This log entry collects the band gap, ionisation energy and electron affinity of 12 films that contain oxygen, calculated at the HSE03 level in VASP. For the structures, a prior PBE relaxation was used.

| crystal | crystal structure | film | band gap (eV) | ionisation energy (eV) | electron affinity (eV) |
|---|---|---|---|---|---|
| Mg2As2O7(110) | C2/m | 15.5 Å | 4.816 | 8.74 | 3.922 |
| TiO2(100) | Pbcn | 6.9 Å | 3.718 | 8.71 | 4.988 |
| HfTiO4(100) | I-4m2 | 3.9 Å | 4.979 | 8.16 | 3.176 |
| SiGeN2O(010) | Cm | 6.0 Å | 2.845 | 7.36 | 4.515 |
| ZnCdO2(11-20) | P3m1 | 6.9 Å | 1.994 | 6.65 | 4.660 |
| BaCeO2F2(11-20) | R3m | 4.1 Å | 3.614 | 5.92 | 2.306 |
| ZrO2(100) | – | 9 Å, Zr at the surface | 4.054 | 5.86 | 1.804 |
| ZrHfO4(010) | Pmmn | 5.4 Å | 3.784 | 5.72 | 1.940 |
| Cu2O(111) | Pn-3m | 10.0 Å | 1.565 | 5.62 | 4.055 |
| MgO(110) | rock salt | 10.5 Å | 3.159 | 5.58 | 2.420 |
| LaAuO2(11-20) | R-3m | 5.8 Å | 2.862 | 4.58 | 1.721 |
| HfO2(010) | P2_1/c | 10.4 Å | 2.730 | 4.53 | 1.797 |

TiO2(100) has the largest electron affinity of the set, 4.988 eV, while the smallest electron affinity is that of LaAuO2(11-20), 1.721 eV. Sorting by ionisation energy roughly sorts by electron affinity as well, with a higher ionisation energy usually meaning a larger electron affinity.

Not every pair follows the tendency. The ionisation energy of Mg2As2O7(110) is higher than that of ZnCdO2(11-20) (8.74 eV versus 6.65 eV), while its electron affinity of 3.922 eV is smaller than the 4.660 eV of ZnCdO2(11-20). A pair worth recording: ZrHfO4(010) and Cu2O(111), nearly matched in ionisation energy (5.72 eV, 5.62 eV) but clearly apart in electron affinity (1.940 eV, 4.055 eV).